Computed density, net spin moment per atom and mean nearest-neighbour distance of crystals that contain chromium

This data set lists the density, net spin moment per atom and mean nearest-neighbour distance of 19 crystals that contain chromium, all calculated with PBE in SIESTA 5.4.2.

```
crystal	density (g/cm³)	net moment per atom (μB)	mean nearest-neighbour distance (Å)
CrPtO2 (C2/m)	10.3	0.000	1.99
ZrCrCN (Cm)	6.5	0.000	2.17
Cr2CuO4 (I4_1/amd)	5.3	0.000	1.98
CrWO6 (P4/mmm)	5.2	0.027	1.85
CrMoN2 (P-3m1)	7.9	0.070	2.09
Rb2CrF6 (Fm-3m)	3.5	0.222	2.12
Cr2NiO4 (Imma)	5.2	0.274	1.97
KLaCrO4 (I4mm)	5.2	0.286	2.10
SrNbCrPbO6 (F-43m)	7.0	0.300	2.15
TiTa2CrO8 (Imm2)	7.2	0.331	1.99
CrNiO4 (Cmcm)	4.1	0.333	1.72
Ti2CrNiO6 (R3)	4.9	0.410	1.93
LaCrSb3 (Pbcm)	7.0	0.539	2.96
LiCrS2 (P-3m1)	3.2	0.750	2.47
NaCrF3 (Cmcm)	3.4	0.800	2.15
BaCrS2 (P4/nmm)	4.3	0.999	2.59
Cr2F5 (C2/c)	3.6	1.000	1.94
Cr2O3 (R-3c)	5.1	1.200	1.98
CrF2 (P2_1/c)	3.7	1.333	1.99
```

Of all crystals in the table, LaCrSb3 has the largest mean nearest-neighbour distance (2.96 Å) and CrNiO4 the smallest (1.72 Å). In this table, the mean nearest-neighbour distance and the net spin moment per atom show no clear relation to each other. The mean nearest-neighbour distance hardly separates Ti2CrNiO6 (1.93 Å) from Cr2F5 (1.94 Å), whereas the net spin moment per atom does: 0.410 μB for Ti2CrNiO6 and 1.000 μB for Cr2F5.